### Table of maximum zone-centre phonon frequency without LO shift, elastic constant C13 and longitudinal speed of sound for crystals that contain nickel

The data cover 8 crystals that contain nickel. Their maximum zone-centre phonon frequency without LO shift, elastic constant C13 and longitudinal speed of sound were computed in MACE at the MACE-MPA-0 level.

```
crystal,"max. phonon at Γ, no LO shift (cm⁻¹)",C13 (GPa),longitudinal speed of sound (km/s)
NiRu5 (P-6m2),234.5,169,6.8
Co2Ni2RuSi10 (R3m),355.1,135,6.8
MnCoNi6 (P4/mmm),256.4,147,6.2
Co3Ni4Cu (P3m1),274.4,102,5.8
Al3NiPtRu (P4mm),354.4,154,5.7
Co2NiAg (P4/mmm),234.0,129,5.3
AlNi2AgTe4 (I-42m),277.8,46,3.7
ZnNiBi2 (P-3m1),160.8,45,3.1
```

The longitudinal speed of sound mostly rises with the elastic constant C13. Crystals with a higher elastic constant C13 usually show a higher longitudinal speed of sound. Al3NiPtRu and Co2Ni2RuSi10 form an exception. The elastic constant C13 of Al3NiPtRu is 154 GPa, against 135 GPa for Co2Ni2RuSi10. The longitudinal speed of sound of Al3NiPtRu is 5.7 km/s, which is lower than the 6.8 km/s of Co2Ni2RuSi10. The mean longitudinal speed of sound is 6.4 km/s for the 3 crystals that contain ruthenium. It is 4.8 km/s for the remaining crystals.